**Table of refractive index at 193 nm, refractive index at 589 nm, extinction coefficient at 589 nm and onset of strong absorption for crystals of four elements**

For 8 crystals of four elements I give here the refractive index at 193 nm, refractive index at 589 nm, extinction coefficient at 589 nm and onset of strong absorption. The values come from my own calculations with mTASK, run in VASP. The structures used here had been relaxed beforehand with r2SCAN, not with the method of the calculations themselves.

```
crystal             refractive index at 193 nm  refractive index at 589 nm  extinction coefficient at 589 nm  onset of absorption above 10 per μm (eV)
CaMg2BiN (P4/mmm)                          1.6                        3.14                               0.5                                       2.1
CaMg2SbN (P4/mmm)                          1.6                        3.00                               0.4                                       2.1
CaMg2PN (P4/mmm)                           2.1                        2.75                               0.2                                       2.8
Sc2In2Sb3F3 (C2)                           1.2                        3.52                               1.5                                       1.5
Ga2TeSeS (Cc)                              2.2                        2.40                               0.0                                       3.7
SrCaZr2O6 (P4/mmm)                         2.5                        1.88                               0.0                                       6.0
CaMg2AsN (P4/mmm)                          2.0                        2.86                               0.2                                       2.7
Sc2In2P3F3 (C2)                            1.3                        2.91                               0.2                                       2.5
```

On the whole, the refractive index at 589 nm is lower where the onset of strong absorption is higher. The highest onset of strong absorption in the table belongs to SrCaZr2O6 (6.0 eV), the lowest to Sc2In2Sb3F3 (1.5 eV).